Crystals of space group P4/mmm: transverse speed of sound and density

Calculated values of transverse speed of sound and density are reported here for 11 crystals of space group P4/mmm. All calculations used PBEsol as implemented in the unnamed code.

```
crystal,transverse speed of sound (km/s),density (g/cm³)
Li5MoP2N,4.290,3.1
Ca2Ti2O5,4.251,4.0
Sc3GaN4,5.493,5.0
Y2Sc5GaN8,5.164,5.1
Al2CoNi,3.411,6.2
NaLaHf2O6,3.361,7.5
Ba2TaInO6,3.329,7.8
TiTa4Mo5,2.226,12.9
Ta5CoMo4,2.420,14.1
AgAu,1.522,15.1
Ta3WMo2,2.303,15.5
```

A higher transverse speed of sound mostly goes with a lower density in this table. The tendency does not hold for Sc3GaN4 compared with Li5MoP2N. With transverse speed of sound values of 5.493 km/s and 4.290 km/s, their densities are 5.0 g/cm³ and 3.1 g/cm³, so the density of Sc3GaN4 is higher.

Whether each of these crystals can actually be made is not established by calculations of this kind, and some are known only on paper.